**Mean nearest-neighbour distance, minimum direct gap, surface energy and electron affinity of films with (100) faces**

The table holds calculated mean nearest-neighbour distance, minimum direct gap, surface energy and electron affinity of 11 films with (100) faces. Method: PBEsol. Program: Quantum ESPRESSO 7.5.

```
crystal,crystal structure,film,mean nearest-neighbour distance (Å),minimum direct gap (eV),surface energy (J/m²),electron affinity (eV)
TaNO(100),P2_1/c,14.7 Å,1.9949,1.608,1.42,5.232
TiSnO4(100),Pmn2_1,6.2 Å,1.8754,1.683,1.42,5.101
Al3GaInAs5(100),Imm2,4.1 Å,2.4226,1.535,0.60,3.760
GaInO3(100),C2/m,6.4 Å,1.9139,2.036,0.48,4.818
PdSeS(100),Pca2_1,5.8 Å,2.2706,0.872,0.42,4.656
ZnCd2SeS2(100),I-4m2,4.1 Å,2.3703,1.932,0.34,3.693
Sc2GeTe3Se(100),Imm2,14.3 Å,2.6992,0.456,0.29,4.365
Cd3Hg2Se5(100),I-4m2,8.7 Å,2.5933,0.921,0.27,4.588
Pb2SeS(100),P4/nmm,4.3 Å,2.7536,1.771,0.26,3.239
Hg3SeS2(100),I-4m2,8.4 Å,2.5020,0.586,0.20,4.814
NaN3(100),C2/m,8.9 Å,1.4963,4.313,0.15,1.491
```

For the 3 crystals that contain oxygen, the surface energy averages 1.11 J/m². For the remaining crystals it averages 0.32 J/m². Where the surface energy is higher, the electron affinity is mostly larger too. Compare Al3GaInAs5(100) and Hg3SeS2(100). For Al3GaInAs5(100), the surface energy is 0.60 J/m², for Hg3SeS2(100) it is 0.20 J/m². So the surface energy of Al3GaInAs5(100) is higher. But the electron affinity of Al3GaInAs5(100), 3.760 eV, is smaller than that of Hg3SeS2(100), 4.814 eV.